Transverse speed of sound and longitudinal speed of sound of crystals that contain germanium

Calculated transverse speed of sound and longitudinal speed of sound of 7 crystals that contain germanium (MACE-MPA-0, MACE).

| crystal | structure | transverse speed of sound (km/s) | longitudinal speed of sound (km/s) |
|---|---|---|---|
| CoNi2AuGe4 | Pm | 2.123 | 4.25 |
| NiPdSiGe | Pmn2_1 | 2.631 | 5.19 |
| Ti3TaSi2Ge2 | Pmmm | 2.672 | 5.45 |
| Hf5GeN8 | F-43m | 3.078 | 5.75 |
| Li4ZnGeO4 | C2/m | 3.266 | 5.81 |
| CoRuSiGe | Pmn2_1 | 3.281 | 5.92 |
| HfSi2Ge4SnO16 | C2/m | 4.502 | 7.83 |

At 7.83 km/s, the longitudinal speed of sound of HfSi2Ge4SnO16 is the highest longitudinal speed of sound in the table. At 4.25 km/s, that of CoNi2AuGe4 is the lowest longitudinal speed of sound. The order by longitudinal speed of sound matches the order by transverse speed of sound exactly.

Whether all of these crystals can be made does not follow from the calculations. Some are known only on paper.